All values in the table were calculated with r2SCAN+D3(BJ) using VASP. They cover the volume per atom, minimum direct gap and density of 7 crystals of space group Cmce.

| crystal | volume per atom (Å³) | minimum direct gap (eV) | density (g/cm³) |
|---|---|---|---|
| CO2 | 13.6 | 7.8 | 1.796 |
| Cl | 26.2 | 2.7 | 2.250 |
| Se2C | 28.8 | 2.3 | 3.262 |
| BaS2 | 30.1 | 2.4 | 3.709 |
| Br | 31.1 | 1.7 | 4.260 |
| I | 41.5 | 1.3 | 5.073 |
| SnO | 17.7 | 2.1 | 6.315 |

Crystals with a larger minimum direct gap tend to have a smaller volume per atom. BaS2 has a larger minimum direct gap than SnO, 2.4 eV against 2.1 eV, but a larger volume per atom, 30.1 Å³ against 17.7 Å³. This runs against the trend. The volume per atom ranges from 13.6 Å³ for CO2 to 41.5 Å³ for I.